### Computed densities of states near the Fermi level for crystals that contain gallium

Below are the densities of states near the Fermi level of 9 crystals that contain gallium, obtained from LAK calculations in VASP. Geometries come from a separate, earlier relaxation with r2SCAN. The mean atomic mass is independent of the calculations, being determined by the formula.

| crystal | DOS within 0.2 eV of the Fermi level (states/eV per atom) | mean atomic mass (u) |
|---|---|---|
| Ga4BiAs3 (Pmm2) | 0.01 | 89.1 |
| CaGa2H2 (P-3m1) | 0.04 | 36.3 |
| GaAgTe2 (P-42_1m) | 0.23 | 108.2 |
| LuGa5Co (P4/mmm) | 0.25 | 83.2 |
| LaGa5Co (P4/mmm) | 0.29 | 78.1 |
| GaInP2 (P4/mmm) | 0.31 | 61.6 |
| Sc2Ga4FeGe2 (I4/mmm) | 0.34 | 63.3 |
| GaInSb2 (P4/mmm) | 0.44 | 107.0 |
| GaInP2 (R-3m) | 0.48 | 61.6 |

Ranked by density of states near the Fermi level, the crystals show no orderly sequence in mean atomic mass. Of the crystals listed, 3 contain indium. Their density of states near the Fermi level averages 0.41 states/eV per atom, that of the others 0.19 states/eV per atom. No crystal in the table exceeds GaInP2 (R-3m) in density of states near the Fermi level, at 0.48 states/eV per atom, and none falls below Ga4BiAs3, at 0.01 states/eV per atom.